Below are 15 crystals of two elements. For each one the effective electron mass, volume per atom and density were calculated with PBE+D3(BJ), using GPAW.

| crystal | structure | electron mass (mₑ) | volume per atom (Å³) | density (g/cm³) |
|---|---|---|---|---|
| PbO | Pbcm | 0.32 | 19.404 | 9.550 |
| CuI | P3m1 | 0.21 | 25.769 | 6.136 |
| BaO | rock salt | 0.48 | 21.444 | 5.936 |
| GaTe | C2/m | 0.13 | 29.626 | 5.530 |
| GeSe2 | Ibam | 0.42 | 27.858 | 4.581 |
| TaCl4 | C2/m | 2.15 | 24.168 | 4.435 |
| GeP | C2/m | 0.26 | 19.726 | 4.361 |
| BaS | rock salt | 0.43 | 32.410 | 4.339 |
| YBr3 | C2/m | 0.97 | 34.394 | 3.966 |
| MgO | rock salt | 0.35 | 9.315 | 3.593 |
| NbCl4 | C2/m | 2.19 | 24.059 | 3.240 |
| ZnCl2 | Ibam | 0.45 | 25.907 | 2.912 |
| AlCl3 | C2/m | 1.05 | 22.106 | 2.504 |
| Na2O | antifluorite | 0.33 | 13.782 | 2.489 |
| BeCl2 | Ibam | 0.66 | 22.050 | 2.006 |

YBr3 has the largest volume per atom in the table, 34.394 Å³. The smallest volume per atom belongs to MgO, with 9.315 Å³. There is no clear connection between the density and the volume per atom in these data. To find a density, divide the mean atomic mass by the volume per atom. In units of u and Å³, this quotient times 1.6605 gives g/cm³. Split the table in two. The 4 crystals that contain oxygen have a mean volume per atom of 15.986 Å³. The rest have 26.188 Å³.